# Mean nearest-neighbour distance, density and maximum zone-centre phonon frequency without LO shift for a set of crystals of space group Cc

Calculations with PET-OMat-S in UPET 0.3.1 provided the mean nearest-neighbour distance, density and maximum zone-centre phonon frequency without LO shift of the 9 crystals of space group Cc in the table.

| crystal | mean nearest-neighbour distance (Å) | density (g/cm³) | max. phonon at Γ, no LO shift (cm⁻¹) |
|---|---|---|---|
| MgMnZnN3 | 1.8640 | 4.4 | 766.1 |
| YMg2VO6 | 1.9212 | 3.7 | 802.6 |
| TiMoN2 | 2.1319 | 7.1 | 613.5 |
| Hf3TiN2 | 2.1763 | 11.4 | 562.7 |
| Al2S3 | 2.2354 | 2.2 | 491.0 |
| Ga2S3 | 2.2691 | 3.4 | 388.0 |
| Au2SnS3 | 2.3517 | 5.1 | 342.1 |
| In2S3 | 2.4614 | 3.9 | 339.0 |
| BaPI | 2.8875 | 4.4 | 173.3 |

The mean nearest-neighbour distance tends to decrease as the maximum zone-centre phonon frequency without LO shift increases: crystals whose maximum zone-centre phonon frequency without LO shift is higher mostly have a smaller mean nearest-neighbour distance. An exception is YMg2VO6: its maximum zone-centre phonon frequency without LO shift is higher than that of MgMnZnN3 (802.6 cm⁻¹ against 766.1 cm⁻¹), yet its mean nearest-neighbour distance is larger (1.9212 Å against 1.8640 Å). The 3 crystals that contain nitrogen have a mean maximum zone-centre phonon frequency without LO shift of 647.4 cm⁻¹, compared with 422.7 cm⁻¹ for the others.